### Work function and mean nearest-neighbour distance, films that contain nickel

Listed below are 14 films that contain nickel. Their work function and mean nearest-neighbour distance were calculated in Quantum ESPRESSO with PBE.

| crystal | crystal structure | film | work function (eV) | mean nearest-neighbour distance (Å) |
|---|---|---|---|---|
| Co3NiPd2O6(100) | C2/m | 21.4 Å | 5.02 | 1.90 |
| CoNi3Si4(001) | P2_1/m | 7.7 Å | 5.08 | 2.29 |
| Ni2SiGe(010) | Pmc2_1 | 17.2 Å | 4.35 | 2.31 |
| TiNiSi(100) | Pnma | 12.3 Å | 4.69 | 2.39 |
| Ni2Ge(001) | Pnma | 3.6 Å | 4.46 | 2.39 |
| TiAlNi2(110) | Heusler | 4.2 Å | 4.26 | 2.41 |
| TiNiGe(010) | Pnma | 5.6 Å | 4.51 | 2.42 |
| YNi2Ge2(100) | I4/mmm | 6.1 Å | 4.15 | 2.45 |
| MnNi(110) | CsCl type | 6.2 Å | 4.55 | 2.48 |
| TiNi3(0001) | P6_3/mmc | 18.7 Å | 4.95 | 2.49 |
| Al2NiCu(110) | P4/mmm | 6.2 Å | 4.64 | 2.50 |
| NiPd(100) | C2/m | 4.3 Å | 5.08 | 2.52 |
| NiTe2(10-10) | CdI2 type | 13.3 Å | 4.72 | 2.56 |
| NiPdBi2(11-20) | P-3m1 | 6.4 Å | 4.38 | 2.70 |

Averaged over the 4 crystals that contain germanium, work function is 4.37 eV. The remaining crystals average 4.74 eV. Work function shows no clear dependence on mean nearest-neighbour distance among these crystals.